# Worked example: mean nearest-neighbour distance, ionisation energy, electron affinity and surface energy of films that contain arsenic

Consider 9 films that contain arsenic. For each of them, mean nearest-neighbour distance, ionisation energy, electron affinity and surface energy were calculated with r2SCAN+rVV10, using the unnamed code, and the results are collected in the table.

| crystal | crystal structure | film | mean nearest-neighbour distance (Å) | ionisation energy (eV) | electron affinity (eV) | surface energy (J/m²) |
|---|---|---|---|---|---|---|
| BaMg2As2(11-20) | P-3m1 | 11.2 Å | 2.766 | 4.1 | 2.73 | 0.872 |
| RbPb2AsBr2(11-20) | P-6m2 | 4.3 Å | 2.957 | 4.4 | 2.87 | 0.313 |
| Zn2AsBr(11-20) | R3m | 10.1 Å | 2.390 | 5.2 | 3.99 | 0.367 |
| Mn2As2O7(110) | C2/m | 10.4 Å | 1.758 | 5.7 | 4.19 | 0.648 |
| ZnSnAsP(010) | Cc | 4.1 Å | 2.384 | 5.4 | 4.23 | 0.725 |
| Al4SbAsP2(11-20) | R3m | 10.0 Å | 2.393 | 5.2 | 4.51 | 0.874 |
| FeAsSe(010) | P2_1/c | 14.5 Å | 2.298 | 4.8 | 4.71 | 1.413 |
| Ga3As2P(100) | I-4m2 | 6.0 Å | 2.390 | 5.3 | 4.87 | 0.953 |
| NiAsO4(110) | I4_1md | 13.2 Å | 1.803 | 7.5 | 7.39 | 1.055 |

If the rows are compared pairwise, the one with the higher surface energy usually also has the larger electron affinity. Compare BaMg2As2(11-20) with Zn2AsBr(11-20). With 0.872 J/m² against 0.367 J/m², BaMg2As2(11-20) has the higher surface energy, and still its electron affinity is smaller: 2.73 eV against 3.99 eV. At the top of the range stands NiAsO4(110), with an electron affinity of 7.39 eV. At the bottom stands BaMg2As2(11-20), with 2.73 eV.